Calculations with PET-OMAD-S in UPET gave the Young's modulus and bulk modulus shown here for 14 crystals that contain aluminium. Mean atomic masses are taken from the formulas, not from the calculations.

```
crystal       structure  Young's modulus (GPa)  mean atomic mass (u)  bulk modulus (GPa)
Al6PN5             P31m                    234                 21.91               166.8
Al2Cu              Cmcm                     90                 39.17                97.5
AlB5Sb3N3            Pm                     80                 40.69                75.9
BaSrAl8          P4/nmm                     38                 44.08                51.0
Al4SbAsP2         P-42m                     92                 45.82                69.4
Y3Al4Ni           Im-3m                     79                 54.17                69.2
NbAlWN3           P-62m                    368                 57.62               289.0
Al3GaSbAs3           Cm                     86                 62.15                61.7
Al2GaIn2As4P         Cm                     81                 68.40                62.7
AlWB               Cmcm                    365                 73.88               221.3
Al3InAg4          P-6m2                     60                 78.41                90.1
AlAgSiTe2Se2         C2                     48                 82.30                33.2
Al3InSb4          P-43m                     67                 85.35                48.5
AlGa2Bi3          P-3m1                     12                132.23                46.5
```

Where the Young's modulus is higher, the bulk modulus is mostly higher as well. The tendency does not hold in every case. Compare Al3GaSbAs3 and Al3InAg4: the former has the higher Young's modulus (86 GPa against 60 GPa), but its bulk modulus is lower (61.7 GPa against 90.1 GPa). Across the table, the bulk modulus ranges from 33.2 GPa for AlAgSiTe2Se2 to 289.0 GPa for NbAlWN3.